Calculated Debye temperature, elastic constant C11 and mean nearest-neighbour distance of crystals with the rock-salt structure

The values below are calculated with CHGNet 0.3.0 in the chgnet package and cover the Debye temperature, elastic constant C11 and mean nearest-neighbour distance of 10 crystals with the rock-salt structure.

| crystal | elastic Debye temperature (K) | C11 (GPa) | mean nearest-neighbour distance (Å) |
|---|---|---|---|
| LaS | 208.73 | 128.84 | 2.938 |
| ZnO | 387.01 | 185.54 | 2.165 |
| TiN | 585.50 | 389.90 | 2.124 |
| LaN | 289.78 | 173.63 | 2.648 |
| LaSb | 91.42 | 51.51 | 3.265 |
| GeSe | 192.40 | 118.67 | 2.833 |
| PbSe | 79.54 | 41.32 | 3.109 |
| ZrN | 379.44 | 289.87 | 2.307 |
| ScP | 337.82 | 96.58 | 2.668 |
| HfN | 269.78 | 324.82 | 2.266 |

A larger mean nearest-neighbour distance largely goes together with a lower elastic constant C11, though not for every pair of crystals. Compared with ScP, LaS has a larger mean nearest-neighbour distance (2.938 Å against 2.668 Å) but a higher elastic constant C11 (128.84 GPa against 96.58 GPa), contrary to the trend.